Here we compare 11 point defects in crystals that contain selenium. For each, the table gives the distance to the site's neighbours and change in volume per atom. These were calculated with SevenNet-l3i5+D3(BJ), using SevenNet 0.13.0.

```
crystal   crystal structure                      defect  mean distance to neighbours (Å)  change in volume (%)
ZnBeSe2                P3m1   N-doped, cell of 36 atoms                             1.74                −3.656
WMoSe2S2                 Pm                     12.5% N                             2.08                −0.828
GaCuSe2               I-42d  Mo-doped, cell of 32 atoms                             2.39                −0.121
MgSe               wurtzite                     6.25% S                             2.46                −0.992
W4SeS7                 P3m1                    14.3% Cl                             2.47                 2.243
GaSe                  P-6m2                    6.25% Ge                             2.48                −0.358
Zn2SeS                  R3m  Bi-doped, cell of 28 atoms                             2.60                 2.126
Ga4TeSe3             P6_3mc                    12.5% Ge                             2.67                −0.746
HgCdSe2               P-4m2                      25% Bi                             2.83                 7.444
ZrSn3Se8              P-3m1                     4.17% I                             3.06                 2.521
SbSeI                  Pnma                    12.5% Pb                             3.08                −0.012
```

The change in volume per atom is largest for HgCdSe2 with 25% Bi (7.444 %). It is smallest for N-doped ZnBeSe2 (−3.656 %). The distance to the site's neighbours and the change in volume per atom tend to go together. A larger distance to the site's neighbours mostly comes with a larger change in volume per atom. One exception is Ga4TeSe3 with 12.5% Ge against W4SeS7 with 14.3% Cl. Ga4TeSe3 with 12.5% Ge has the larger distance to the site's neighbours (2.67 Å against 2.47 Å). Yet its change in volume per atom is smaller: −0.746 % against 2.243 %. SbSeI with 12.5% Pb and HgCdSe2 with 25% Bi give another counterexample. Here SbSeI with 12.5% Pb has a larger distance to the site's neighbours than HgCdSe2 with 25% Bi, at 3.08 Å versus 2.83 Å. But the change in volume per atom of SbSeI with 12.5% Pb is smaller, at −0.012 % versus 7.444 %.